Mean nearest-neighbour distance, minimum optical phonon frequency and density of crystals of space group R32

We report the mean nearest-neighbour distance, minimum optical phonon frequency and density of 8 crystals of space group R32, calculated at the r2SCAN level with the unnamed code.

\begin{tabular}{lrrr}
\hline
crystal & mean nearest-neighbour distance (Å) & min. optical phonon at Γ (cm⁻¹) & density (g/cm³) \\
\hline
LaIn2BiO6 & 2.182 & -136.15 & 8.002 \\
Au5Sn & 2.930 & 33.80 & 16.611 \\
RbBe2BO3F2 & 1.602 & 75.28 & 2.957 \\
Cu5Sn & 2.603 & 78.76 & 9.196 \\
Pd3Se2 & 2.544 & 116.36 & 8.385 \\
Zr3Te2S & 2.816 & 116.90 & 6.980 \\
PtRu5 & 2.660 & 132.82 & 14.086 \\
YScO3 & 2.151 & 166.65 & 4.620 \\
\hline
\end{tabular}

The minimum optical phonon frequency is highest for YScO3 (166.65 cm⁻¹) and lowest for LaIn2BiO6 (-136.15 cm⁻¹). Here the minimum optical phonon frequency and the density appear largely unrelated. The phonon frequencies are listed below, with imaginary frequencies given as negative values. Any such value shows that the structure is not stable in this form.